## Calculated density of states near the Fermi level and maximum shift of a host atom of point defects in crystals that contain gallium

The table lists the density of states near the Fermi level and maximum shift of a host atom of 9 point defects in crystals that contain gallium, calculated with PBEsol in VASP 6.6.1.

| crystal | crystal structure | defect | DOS within 0.4 eV of the Fermi level (states/eV per atom) | max. shift of a host atom (Å) |
|---|---|---|---|---|
| AlGaMo6 | Pm-3 | Mo-on-Al antisite, cell of 32 atoms | 0.534 | 0.0 |
| Al3GaAs2N2 | R3m | Ga-on-As antisite (next to 4 Al), cell of 32 atoms | 0.157 | 0.1 |
| SrAlGa | P-6m2 | Sr vacancy, cell of 23 atoms | 0.571 | 0.1 |
| GaCuS2 | P4/mmm | S-on-Cu antisite, cell of 32 atoms | 0.319 | 0.3 |
| Ga3SbAsP | P3m1 | Sb vacancy, cell of 23 atoms | 0.122 | 0.5 |
| AlGa4Sb3As2 | R3m | Ga vacancy (site 1 of 4), cell of 29 atoms | 0.274 | 0.6 |
| Al4Ga2PN5 | P3m1 | N interstitial, cell of 37 atoms | 0.082 | 1.0 |
| AlGaAsN | P3m1 | As interstitial, cell of 37 atoms | 0.130 | 1.4 |
| Ga2InBiP2 | P3m1 | Bi-on-Ga antisite (next to 3 Bi and 1 P), cell of 24 atoms | 0.149 | 1.6 |

In this set, the Mo-on-Al antisite in AlGaMo6 has the smallest maximum shift of a host atom, 0.0 Å, and the Bi-on-Ga antisite in Ga2InBiP2 the largest, 1.6 Å. As a tendency, the density of states near the Fermi level is lower for the crystals with a larger maximum shift of a host atom. The Bi-on-Ga antisite in Ga2InBiP2 and the Sb vacancy in Ga3SbAsP run against this tendency. The maximum shift of a host atom is 1.6 Å for the Bi-on-Ga antisite in Ga2InBiP2 and 0.5 Å for the Sb vacancy in Ga3SbAsP, but the density of states near the Fermi level of the Bi-on-Ga antisite in Ga2InBiP2, 0.149 states/eV per atom, is higher than that of the Sb vacancy in Ga3SbAsP, 0.122 states/eV per atom.